**Crystals of three elements compared by mean nearest-neighbour distance and density**

Calculations with PBE in the unnamed code give the mean nearest-neighbour distance and density of the 11 crystals of three elements collected in the table.

```
crystal,structure,mean nearest-neighbour distance (Å),density (g/cm³)
KLuS2,R-3m,2.837,4.6
NiCu5Sn2,Pmm2,2.628,8.9
Ti5SnAs6,C2/m,2.606,6.0
Ti5TlSe8,C2/m,2.606,5.9
LiInSe2,Pna2_1,2.583,4.3
CsNdO2,I4_1/amd,2.349,6.0
MnIn2O4,spinel,2.128,6.1
Li2CrO3,Cc,1.954,3.8
TlCuO2,R-3m,1.946,7.7
CoRuO3,R3c,1.944,6.7
CoCu2O3,Pmmn,1.940,5.8
```

Ordering the crystals by mean nearest-neighbour distance does not bring any evident order to their density. With a mean nearest-neighbour distance of 1.954 Å, Li2CrO3 is very close to TlCuO2, at 1.946 Å. The density is another matter: 3.8 g/cm³ for Li2CrO3, 7.7 g/cm³ for TlCuO2.